The table below gives the shear modulus and transverse speed of sound of 8 crystals of space group Pmm2, calculated with PET-OMat-S in UPET.

```
crystal      shear modulus (GPa)  transverse speed of sound (km/s)
CoCu2RhIr2                  90.1                             2.514
NiPd2Rh                     65.7                             2.433
TaNb3Bi2As2                 62.8                             2.466
CoCu3                       57.5                             2.534
ScZrHf2                     53.6                             2.448
ZnFeNiAu                    40.7                             1.894
Sc2TiNbAg4                  32.2                             2.096
Hg4SeS3                     16.6                             1.511
```

The shear modulus is highest for CoCu2RhIr2 and lowest for Hg4SeS3, at 90.1 GPa and 16.6 GPa. There is a general tendency for the shear modulus to be higher where the transverse speed of sound is higher. An exception can be seen in CoCu3, whose transverse speed of sound (2.534 km/s) is higher than that of NiPd2Rh (2.433 km/s), while its shear modulus (57.5 GPa) is lower than that of NiPd2Rh (65.7 GPa). CoCu2RhIr2 and CoCu3 have nearly the same transverse speed of sound (2.514 km/s and 2.534 km/s) but clearly different values of shear modulus (90.1 GPa and 57.5 GPa).